**Computed change in volume per atom and distance to the site's neighbours for cadmium-doped crystals that contain silver**

Below are the calculated change in volume per atom and distance to the site's neighbours of 11 cadmium-doped crystals that contain silver. All values come from PBEsol calculations in the unnamed plane-wave code.

| crystal | crystal structure | defect | change in volume (%) | mean distance to neighbours (Å) |
|---|---|---|---|---|
| In3AgP2Se2 | P-4m2 | Cd-doped, cell of 32 atoms | −0.5 | 2.5304 |
| In2Ag2Se3S | C2 | Cd-doped, cell of 32 atoms | −0.4 | 2.5943 |
| Mg4Ag3Au | Im-3m | Cd-doped, cell of 32 atoms | 0.2 | 2.8695 |
| InAgO2 | R-3m | Cd-doped, cell of 28 atoms | 0.3 | 2.2833 |
| Ag6Au7 | R-3m | Cd-doped, cell of 52 atoms | 0.3 | 3.2055 |
| Ag | fcc | Cd-doped, cell of 27 atoms | 0.6 | 2.8810 |
| Mg2AlAgTe4 | I-42m | Cd-doped, cell of 40 atoms | 0.8 | 2.7901 |
| Cu8AgN3 | Cmmm | Cd-doped, cell of 24 atoms | 1.1 | 2.6658 |
| AgGaS2 | I-42d | Cd-doped, cell of 32 atoms | 1.4 | 2.4854 |
| AlAgS2 | P3m1 | Cd-doped, cell of 36 atoms | 1.8 | 2.6144 |
| GaInCuAgSe4 | I-4 | Cd-doped, cell of 32 atoms | 3.0 | 2.6308 |

Of the crystals listed, Cd-doped Ag6Au7 has the largest distance to the site's neighbours (3.2055 Å) and Cd-doped InAgO2 the smallest (2.2833 Å). The change in volume per atom does not follow the distance to the site's neighbours in any clear way here.